Results for films that contain aluminium: minimum direct gap and electron affinity

Using VASP with HSE06, we computed minimum direct gap and electron affinity for 10 films that contain aluminium. The values follow. Structures were relaxed beforehand with LDA.

```
crystal            crystal structure    film  minimum direct gap (eV)  electron affinity (eV)
ScAlN2(11-20)                  P-6m2   3.5 Å                     2.18                   2.100
AlGaPN(11-20)                   P3m1   8.6 Å                     2.08                   3.227
AlAs(10-10)                 wurtzite  13.8 Å                     2.37                   3.630
AlIn2As2P(010)                    Cm   8.3 Å                     2.11                   3.676
AlGa4As3P2(11-20)                R3m   7.8 Å                     2.24                   3.870
Al2SbAs(11-20)                   R3m  14.6 Å                     1.62                   4.256
AlBAs2(11-20)                    R3m   9.1 Å                     1.48                   4.305
AlB3As2P2(11-20)                 R3m   8.5 Å                     1.63                   4.435
AlP(110)                 zinc blende   9.6 Å                     2.00                   4.535
AlSb(110)                zinc blende   6.5 Å                     0.88                   4.950
```

A larger electron affinity mostly goes with a smaller minimum direct gap. An exception: AlGa4As3P2(11-20) has the larger electron affinity (3.870 eV against 3.227 eV for AlGaPN(11-20)) but a larger minimum direct gap (2.24 eV against 2.08 eV). The electron affinity spans from 2.100 eV for ScAlN2(11-20) to 4.950 eV for AlSb(110).